Crystals of three elements: volume per atom, transverse speed of sound and density

All entries are calculated values: the volume per atom, transverse speed of sound and density of 17 crystals of three elements, computed with PET-OMAD-S using UPET.

| crystal | structure | volume per atom (Å³) | transverse speed of sound (km/s) | density (g/cm³) |
|---|---|---|---|---|
| CdHg2Te3 | I-4m2 | 34.52 | 1.181 | 7.2 |
| Cd2HgSe3 | I-4m2 | 28.36 | 1.496 | 6.5 |
| K2As4S7 | C2/c | 24.39 | 1.810 | 3.2 |
| Ba5Se4S | Immm | 34.62 | 2.062 | 5.0 |
| In5Sb2P3 | I-4m2 | 28.81 | 2.080 | 5.2 |
| LiCdN | half-Heusler | 12.45 | 2.261 | 5.9 |
| Ta5SbAs3 | Cm | 18.66 | 2.353 | 12.4 |
| NiSiGe | half-Heusler | 14.10 | 2.501 | 6.3 |
| TiVMo | Imma | 15.46 | 2.610 | 7.0 |
| WGeC2 | P3m1 | 12.42 | 2.696 | 9.4 |
| PdMoGe | P-62m | 14.84 | 2.724 | 10.3 |
| TaAgO3 | R-3c | 11.95 | 2.790 | 9.4 |
| Mg2Pd3O8 | P6_3mc | 11.07 | 3.034 | 5.7 |
| TiAlNi2 | Heusler | 12.37 | 3.175 | 6.5 |
| BaNaSi4 | P2/m | 23.30 | 3.190 | 3.2 |
| InAlN2 | Pmc2_1 | 12.78 | 3.719 | 5.5 |
| W4Si7Ge | Imm2 | 13.57 | 4.014 | 10.2 |

With 4.014 km/s, W4Si7Ge has the highest transverse speed of sound of all entries, whereas the transverse speed of sound of CdHg2Te3, 1.181 km/s, is the lowest. Volume per atom and transverse speed of sound are negatively correlated in this set: crystals whose volume per atom is larger mostly have a lower transverse speed of sound.

This does not apply to every pair. BaNaSi4 has a larger volume per atom than LiCdN (23.30 Å³ and 12.45 Å³) and nevertheless a higher transverse speed of sound (3.190 km/s and 2.261 km/s). Separating the 3 crystals that contain cadmium from the others gives mean transverse speeds of sound of 1.646 km/s and 2.768 km/s, respectively.